The work function and maximum atomic spin moment of 7 films that contain palladium were computed at the PW91 level with VASP. The table below collects the results. The crystal structures had been relaxed with PBEsol before these calculations.

```
crystal,crystal structure,film,work function (eV),max. spin moment of an atom (μB)
LiMnPd2(110),Heusler,8.5 Å,4.13,3.98
Co2Pd(0001),–,"12 Å, Pd at the surface",5.05,1.71
NiPd(10-10),R-3m,6.1 Å,4.98,0.85
Ni3Pd2(100),–,"7 Å, Pd at the surface",4.96,0.81
Ni3PdPt(100),–,"7 Å, Pt at the surface",5.33,0.80
Ni3AuPd(100),–,"7 Å, Au at the surface",5.05,0.70
InNi3Pd(100),–,"7 Å, In at the surface",4.42,0.51
```

At 3.98 μB, LiMnPd2(110) showed the largest maximum atomic spin moment of the table. InNi3Pd(100) showed the smallest maximum atomic spin moment, at 0.51 μB. The maximum atomic spin moment showed no clear dependence on work function across the table.